Results for crystals of three elements: density and elastic constant C33

The table lists the density and elastic constant C33 of 10 crystals of three elements, which we calculate with PET-OMAD-S in UPET 0.3.1.

```json
[
  {"crystal": "Ca2MgSe3 (P-3m1)", "density (g/cm³)": 4.0, "C33 (GPa)": 94},
  {"crystal": "Si3Sn2C (I-4m2)", "density (g/cm³)": 4.6, "C33 (GPa)": 126},
  {"crystal": "Be5CdTe6 (P31m)", "density (g/cm³)": 5.4, "C33 (GPa)": 115},
  {"crystal": "BaCd2P2 (P-3m1)", "density (g/cm³)": 5.7, "C33 (GPa)": 87},
  {"crystal": "GaIn2N3 (P3m1)", "density (g/cm³)": 6.7, "C33 (GPa)": 280},
  {"crystal": "Zr2RuN3 (P-3m1)", "density (g/cm³)": 8.3, "C33 (GPa)": 393},
  {"crystal": "TiTaGe2 (R-3m)", "density (g/cm³)": 9.1, "C33 (GPa)": 176},
  {"crystal": "AlW2N3 (P3m1)", "density (g/cm³)": 10.8, "C33 (GPa)": 544},
  {"crystal": "WMo3N4 (P-3m1)", "density (g/cm³)": 11.1, "C33 (GPa)": 668},
  {"crystal": "Ru6WMo (P-6m2)", "density (g/cm³)": 13.3, "C33 (GPa)": 571}
]
```

Ru6WMo has the highest density in the table, 13.3 g/cm³, and Ca2MgSe3 has the lowest density, 4.0 g/cm³. Crystals with a higher elastic constant C33 mostly have a higher density as well. Si3Sn2C and BaCd2P2 go against this tendency: Si3Sn2C has the higher elastic constant C33 (126 GPa against 87 GPa), yet its density is lower, 4.6 g/cm³ against 5.7 g/cm³. For the remaining crystals the mean density is 6.3 g/cm³, while for the 3 that contain tungsten it is 11.7 g/cm³.